For 10 crystals of two elements, we collect here the density of states near the Fermi level and Fermi velocity as obtained from r2SCAN calculations carried out in GPAW. The geometries were taken from an earlier relaxation with PBE. Unlike the other columns, the mean atomic mass is fixed by the formula and needs no calculation.

```
crystal               mean atomic mass (u)  DOS within 0.2 eV of the Fermi level (states/eV per atom)  mean Fermi velocity (×10⁵ m/s)
BSb (CsCl type)                      66.28                                                       0.46                           14.35
LiAl3 (I4/mmm)                       21.97                                                       0.31                           11.59
Si2Sn (antifluorite)                 58.29                                                       0.55                           11.57
HfP (rock salt)                     104.73                                                       0.40                            9.13
TiN (rock salt)                      30.94                                                       0.41                            7.24
FeN (rock salt)                      34.93                                                       0.71                            5.13
TiGe (P4/nmm)                        60.25                                                       0.56                            4.74
ZrAs (NiAs type)                     83.07                                                       0.54                            4.60
TiMo (CsCl type)                     71.91                                                       1.75                            4.20
TiCu (P4/nmm)                        55.71                                                       0.57                            3.74
```

In most cases, a crystal with a higher density of states near the Fermi level than another has a lower Fermi velocity. An example of an exception is provided by BSb and HfP. The density of states near the Fermi level is higher for BSb (0.46 states/eV per atom) than for HfP (0.40 states/eV per atom), but the Fermi velocity is higher for BSb, at 14.35 ×10⁵ m/s against 9.13 ×10⁵ m/s. Another exception is found in Si2Sn and TiN. Here Si2Sn has the higher density of states near the Fermi level, 0.55 states/eV per atom against 0.41 states/eV per atom for TiN, while its Fermi velocity of 11.57 ×10⁵ m/s is higher than that of TiN, which is 7.24 ×10⁵ m/s.